Below are 8 films with (100) faces. For each, the net spin moment per atom, electron affinity and ionisation energy were calculated. The calculations used r2SCAN in the unnamed plane-wave code. The crystal structures were relaxed beforehand with PBEsol.

```
crystal	crystal structure	film	net moment per atom (μB)	electron affinity (eV)	ionisation energy (eV)
HfVO4(100)	P2_1	4.8 Å	0.167	4.93	5.72
TiVO4(100)	P-42_1m	9.1 Å	0.167	5.45	5.77
TiCrO4(100)	Pmn2_1	8.7 Å	0.333	5.82	5.98
MgFeF4(100)	–	10 Å, F at the surface	0.667	4.96	5.03
Mg3Fe3H2F10(100)	–	10 Å, H at the surface	0.667	4.63	4.67
GdGa2InO6(100)	–	13 Å, Gd at the surface	0.700	3.89	6.24
Mn3Co3Cl2F10(100)	–	10 Å, Cl at the surface	1.326	5.62	5.72
MnCoF4(100)	Cmmm	6.7 Å	1.333	5.09	5.14
```

With 5.77 eV and 5.72 eV, the ionisation energy of TiVO4(100) and Mn3Co3Cl2F10(100) is nearly the same. The net spin moment per atom of TiVO4(100) is 0.167 μB, that of Mn3Co3Cl2F10(100) is 1.326 μB. No clear trend links the net spin moment per atom to the ionisation energy in these crystals. Averaged over the 4 crystals that contain oxygen, the net spin moment per atom is 0.342 μB. Averaged over the others, it is 0.998 μB.